We calculate shear modulus, transverse speed of sound and density for 13 crystals of two elements with PBEsol, running VASP 6.6.1, and list the results below. The mean atomic mass is not a calculated result. It follows directly from the formula.

```
crystal	structure	mean atomic mass (u)	shear modulus (GPa)	transverse speed of sound (km/s)	density (g/cm³)
AlS	Pnnm	29.52	16	2.700	2.171
TiO2	P3_121	26.62	13	2.419	2.244
Si3N4	I-43d	20.04	146	6.501	3.462
Ti3Al	P6_3/mmc	42.65	60	3.697	4.402
MgCd	R-3m	68.36	16	1.733	5.338
ZnTe	P6_422	96.49	29	2.134	6.371
CrMo	CsCl type	73.97	119	3.594	9.243
HfSe	WC type	128.73	85	2.733	11.403
AlW	Cmmm	105.41	84	2.691	11.602
TaMo3	P4/mmm	117.20	116	3.080	12.281
WP	NiAs type	107.41	161	3.588	12.510
CrW	CsCl type	117.92	137	3.072	14.568
Re2W3	R-3m	184.79	158	2.811	20.053
```

The transverse speed of sound is highest for Si3N4 (6.501 km/s) and lowest for MgCd (1.733 km/s). The table shows the transverse speed of sound mostly following the shear modulus: higher shear modulus, higher transverse speed of sound. Not every pair follows the pattern. For Re2W3 and Ti3Al, the shear moduli are 158 GPa and 60 GPa, so Re2W3 has the higher shear modulus, yet the transverse speeds of sound are 2.811 km/s and 3.697 km/s, and the transverse speed of sound of Re2W3 is the lower one.